The following table collects the calculated effective hole mass, effective electron mass and band gap of 8 crystals that contain sulfur. The calculations were carried out in Quantum ESPRESSO at the LDA level. Structural relaxation preceded the calculations and was carried out with r2SCAN. The mean atomic mass given in the table is not a result of the calculations but follows directly from the chemical formula.

```
crystal,hole mass (mₑ),electron mass (mₑ),band gap (eV),mean atomic mass (u)
Zn4SeS3 (Pmm2),0.310,0.14,1.5,54.6
Li2GeS3 (Cmc2_1),0.652,0.68,2.3,30.4
CaS2 (I4/mmm),0.720,0.54,1.0,34.7
Ag2GeS3 (Cmc2_1),0.903,0.10,0.4,64.1
La2HSeSF (P3m1),1.168,0.41,1.7,68.1
Na2GeS3 (Cmc2_1),1.290,0.38,2.2,35.8
Zr2Si2SO7 (Cm),1.566,1.73,2.7,31.9
ZnH2SO5 (P-1),1.769,0.51,4.4,19.9
```

The largest effective electron mass in the table belongs to Zr2Si2SO7, with 1.73 mₑ, and the smallest to Ag2GeS3, with 0.10 mₑ. The mean atomic mass and the effective electron mass tend to move in opposite directions across the table. An exception is La2HSeSF compared with Zn4SeS3. Although La2HSeSF has the higher mean atomic mass, 68.1 u against 54.6 u, its effective electron mass of 0.41 mₑ is larger than the 0.14 mₑ of Zn4SeS3.